### Mean nearest-neighbour distance, layer spacing and band gap of sheets that contain selenium: calculated values

Calculations with HSE06+D3 in VASP 6.6.1 gave the mean nearest-neighbour distance, layer spacing and band gap shown below for 11 sheets that contain selenium.

```
crystal         form  mean nearest-neighbour distance (Å)  layer spacing (Å)  band gap (eV)
Mg2Al2Se5   2 layers                                 2.45             16.064            2.2
MgPSe3      3 layers                                 2.29              6.787            3.1
Mo4Se7S     2 layers                                 2.46              6.554            1.8
HfSe2       2 layers                                 2.66              6.534            1.2
Al2Se5      4 layers                                 2.40              6.431            2.2
Ga2Se5      2 layers                                 2.42              6.394            2.2
Mo2SeS3     2 layers                                 2.40              6.365            1.7
Hf2TiSe4S2  2 layers                                 2.55              6.237            0.9
AsSe2       2 layers                                 2.36              5.322            2.3
SbSe2       2 layers                                 2.49              5.316            1.5
BiSe2       2 layers                                 2.56              5.099            1.6
```

Of all entries, MgPSe3 has the largest band gap (3.1 eV). The smallest belongs to Hf2TiSe4S2 (0.9 eV). As a rule, the mean nearest-neighbour distance is smaller for the crystals whose band gap is larger.

Compare Mg2Al2Se5 and Mo2SeS3. The band gap is 2.2 eV for Mg2Al2Se5 and 1.7 eV for Mo2SeS3, and the mean nearest-neighbour distance is 2.45 Å for Mg2Al2Se5 and 2.40 Å for Mo2SeS3. The crystal with the larger band gap thus has the larger mean nearest-neighbour distance, against the tendency. The 3 crystals that contain sulfur have a mean band gap of 1.5 eV. The others average 2.0 eV.